# Calculated lattice parameter a, elastic constant C44 and effective hole mass of crystals with the fluorite structure

We report the calculated lattice parameter a, elastic constant C44 and effective hole mass of 7 crystals with the fluorite structure. All values come from r2SCAN runs in VASP 6.6.1.

| crystal | a (Å) | C44 (GPa) | hole mass (mₑ) |
|---|---|---|---|
| TiO2 | 4.80 | 36 | 0.572 |
| HfO2 | 5.03 | 76 | 0.711 |
| ZrO2 | 5.09 | 70 | 0.720 |
| CdF2 | 5.40 | 25 | 2.721 |
| CaF2 | 5.45 | 37 | 1.983 |
| HgF2 | 5.56 | 12 | 2.573 |
| SrI2 | 8.04 | 2 | 0.641 |

A larger lattice parameter a mostly goes with a lower elastic constant C44. The trend does not hold for ZrO2 and TiO2. Although the lattice parameter a of ZrO2 is larger (5.09 Å versus 4.80 Å), its elastic constant C44, 70 GPa, is higher than that of TiO2, 36 GPa.